Below are the linear thermal expansion coefficient at 300 K, entropy at 298 K and maximum zone-centre phonon frequency without LO shift of 6 crystals that contain scandium. The calculations used r2SCAN as implemented in VASP.

| crystal | linear thermal expansion at 300 K (×10⁻⁶/K) | entropy at 298 K (J/(K·mol of atoms)) | max. phonon at Γ, no LO shift (cm⁻¹) |
|---|---|---|---|
| Sc3InO (Pm-3m) | 11 | 27.75 | 455.2 |
| Sc3GaO (Pm-3m) | 11 | 26.93 | 521.6 |
| Sc3AlO (Pm-3m) | 10 | 24.11 | 497.5 |
| Sc2InN3 (P-3m1) | 8 | 18.20 | 631.8 |
| ScNbO4 (P2/c) | 4 | 16.89 | 820.7 |
| Sc2AlN3 (P-3m1) | 8 | 13.87 | 718.1 |

Of all entries, ScNbO4 has the highest maximum zone-centre phonon frequency without LO shift (820.7 cm⁻¹) and Sc3InO the lowest maximum zone-centre phonon frequency without LO shift (455.2 cm⁻¹). There is a tendency for the maximum zone-centre phonon frequency without LO shift to be lower when the entropy at 298 K is higher. The tendency does not hold for Sc3GaO and Sc3AlO. Although Sc3GaO has a higher entropy at 298 K (26.93 J/(K·mol of atoms) against 24.11 J/(K·mol of atoms)), its maximum zone-centre phonon frequency without LO shift of 521.6 cm⁻¹ is higher than the 497.5 cm⁻¹ of Sc3AlO. The maximum zone-centre phonon frequency without LO shift neither rises nor falls all the way along the series Sc3AlO 497.5 cm⁻¹, Sc3GaO 521.6 cm⁻¹, Sc3InO 455.2 cm⁻¹.